**Overview of mean nearest-neighbour distance and band gap in crystals that contain zirconium**

For 16 crystals that contain zirconium, the mean nearest-neighbour distance and band gap were calculated with PBE in ABINIT. The results are given below. Unlike the other columns, the mean atomic mass follows from the formula alone.

| crystal | structure | mean nearest-neighbour distance (Å) | band gap (eV) | mean atomic mass (u) |
|---|---|---|---|---|
| ZrTiSi4 | Amm2 | 2.544 | 0.000 | 41.9 |
| SrZrO3 | I4/mcm | 2.209 | 3.662 | 45.4 |
| ZrTi2B6 | R-3m | 1.990 | 0.000 | 28.0 |
| Zr2TiB6 | R-3m | 2.019 | 0.000 | 32.8 |
| ZrTiO4 | Pnc2 | 1.921 | 3.139 | 33.8 |
| ZrCoBi | half-Heusler | 2.697 | 0.991 | 119.7 |
| Zr3Ti3In2C2 | Pmmm | 2.367 | 0.000 | 67.1 |
| ZrInN2 | P4/mmm | 2.328 | 0.000 | 58.5 |
| Zr3HfO8 | I-42m | 2.068 | 4.172 | 48.3 |
| CaZrP2 | R-3m | 2.723 | 0.000 | 48.3 |
| Lu2ZrB6 | R-3m | 2.087 | 0.000 | 56.2 |
| ZrN | WC type | 2.329 | 0.000 | 52.6 |
| ZrVMnOs | F-43m | 2.686 | 0.000 | 96.8 |
| Zr2N2O | I4/mmm | 2.051 | 1.581 | 45.3 |
| ZrTiSi2 | Cmmm | 2.649 | 0.000 | 48.8 |
| Zr2NbC3 | Immm | 2.294 | 0.000 | 51.9 |

At 2.723 Å, the mean nearest-neighbour distance of CaZrP2 is the largest in the set. The mean nearest-neighbour distance of ZrTiO4, 1.921 Å, is the smallest. As a rule, the mean atomic mass rises as the mean nearest-neighbour distance rises, although individual crystals deviate. Compare ZrTiSi4 and Lu2ZrB6: the mean nearest-neighbour distance is 2.544 Å for ZrTiSi4 and 2.087 Å for Lu2ZrB6, so ZrTiSi4 has the larger mean nearest-neighbour distance. Its mean atomic mass is nevertheless lower, at 41.9 u against 56.2 u. With mean nearest-neighbour distance values of 2.697 Å and 2.723 Å, ZrCoBi and CaZrP2 are close in mean nearest-neighbour distance. Their mean atomic mass values, 119.7 u and 48.3 u, are not.